This table summarizes calculated values of density and mean nearest-neighbour distance for 13 crystals of three elements. Each value comes from PET-OMat-S, as implemented in UPET 0.3.1.

```
crystal	density (g/cm³)	mean nearest-neighbour distance (Å)
BaMg2Sb2 (Cmc2_1)	4.520	3.006
YbMn2Sb2 (P-3m1)	7.375	2.766
MgZnSe2 (Fd-3m)	5.085	2.710
Ta3Al3Ru2 (Pmm2)	10.826	2.674
Cd3SeS2 (P31m)	4.856	2.588
GaFe3Bi (R-3m)	9.510	2.581
Mn2HgSi (P4/mmm)	9.877	2.547
TaNbS5 (Amm2)	4.125	2.391
Al3Ni2Cu3 (P-6m2)	6.123	2.389
SmAuO3 (cubic perovskite)	9.334	2.235
Si2Pb3C3 (P3m1)	7.691	2.150
Cr4C3N (Pm-3m)	6.272	2.044
AlB4P5 (Cm)	2.808	2.013
```

Knowing the density of a crystal in this set says little about its mean nearest-neighbour distance. Of all entries, BaMg2Sb2 shows the largest mean nearest-neighbour distance and AlB4P5 the smallest.